**Table of band gap and effective electron mass, crystals that contain gallium**

Below are 10 crystals that contain gallium. For each, band gap and effective electron mass were calculated with PBE, using VASP.

\begin{tabular}{lrrr}
\hline
crystal & structure & band gap (eV) & electron mass (mₑ) \\
\hline
YGa3O6 & R3 & 2.646 & 0.279 \\
ScAl2Ga2N5 & P-1 & 2.143 & 0.499 \\
Sc2AlGaIn2N6 & Pmm2 & 1.434 & 0.175 \\
AlGaS3 & R3c & 1.425 & 0.157 \\
AlGaCu2O4 & C2/m & 1.262 & 0.508 \\
Ga3InN4 & Pc & 0.948 & 0.107 \\
Y3Ga2N5 & R-3m & 0.569 & 0.271 \\
AlGaAg2Te4 & I-4 & 0.568 & 0.069 \\
Ga5InAs3P3 & P3m1 & 0.456 & 0.038 \\
Ga2In4AsP5 & Pm & 0.324 & 0.038 \\
\hline
\end{tabular}

A larger effective electron mass mostly goes with a larger band gap. AlGaCu2O4 and YGa3O6 break the trend. The effective electron mass is larger for AlGaCu2O4 (0.508 mₑ) than for YGa3O6 (0.279 mₑ). The band gap is smaller for AlGaCu2O4 (1.262 eV) than for YGa3O6 (2.646 eV). Calculated band gaps from PBE usually fall short of measured band gaps.